Each of the 6 crystals that contain lutetium in the table was calculated with PW91 using SIESTA, and the columns give their mean nearest-neighbour distance, longitudinal speed of sound and elastic constant C12.

| crystal | structure | mean nearest-neighbour distance (Å) | longitudinal speed of sound (km/s) | C12 (GPa) |
|---|---|---|---|---|
| LuGaIn2 | P4/mmm | 3.152 | 3.257 | 36 |
| LuAlIn2 | P4/mmm | 3.158 | 3.563 | 38 |
| LuIn3 | Cu3Au type | 3.261 | 3.088 | 41 |
| LuIn2Ge | P4/mmm | 3.066 | 3.250 | 46 |
| LuIn2Si | P4/mmm | 3.031 | 3.465 | 49 |
| LuZnAlPd | F-43m | 2.826 | 4.030 | 96 |

The mean nearest-neighbour distance ranges from 2.826 Å for LuZnAlPd to 3.261 Å for LuIn3. The mean nearest-neighbour distance and the elastic constant C12 run roughly against each other: a larger mean nearest-neighbour distance usually comes with a lower elastic constant C12. The trend does not hold for LuIn3 and LuGaIn2. With 3.261 Å, LuIn3 has the larger mean nearest-neighbour distance (against 3.152 Å for LuGaIn2), but its elastic constant C12 is higher: 41 GPa against 36 GPa.